## Summary: gap between filled and empty levels and defect formation energy of zinc interstitials

Using the unnamed code with r2SCAN, I calculated the gap between filled and empty levels and defect formation energy of 12 zinc interstitials, and these are the values.

| crystal | crystal structure | defect | gap between filled and empty levels (eV) | defect formation energy (eV) |
|---|---|---|---|---|
| SrZnSbF | P4/nmm | Zn interstitial, cell of 33 atoms | 0.00 | 2.49 |
| NaZnAs | P4/nmm | Zn interstitial, cell of 25 atoms | 0.00 | 2.60 |
| MgZnCdO3 | Cm | Zn interstitial, cell of 37 atoms | 0.00 | 2.88 |
| Zn2SeS | P-4m2 | Zn interstitial, cell of 33 atoms | 0.16 | 3.62 |
| MgZnCd2S2O2 | Amm2 | Zn interstitial, cell of 33 atoms | 0.24 | 2.25 |
| ZnHg2TeS2 | Imm2 | Zn interstitial, cell of 31 atoms | 0.31 | 1.07 |
| Zn5CdO6 | P3m1 | Zn interstitial, cell of 37 atoms | 0.32 | 1.49 |
| ZnO | P4_2/mnm | Zn interstitial, +3% biaxial strain in the (001) plane, cell of 33 atoms | 0.46 | 5.68 |
| MgZn3O4 | P3m1 | Zn interstitial, cell of 33 atoms | 0.55 | 4.18 |
| MgZnSn2O6 | R3 | Zn interstitial, cell of 41 atoms | 0.99 | 3.62 |
| MgZn3Hg2S6 | Cm | Zn interstitial, cell of 25 atoms | 1.14 | 1.14 |
| Zn5Cd5Te8S2 | Cm | Zn interstitial, cell of 41 atoms | 1.17 | 1.27 |

I find no clear link between the defect formation energy and the gap between filled and empty levels in this set.

Defect energies here are for neutral defects, with atoms exchanged with the pure elements.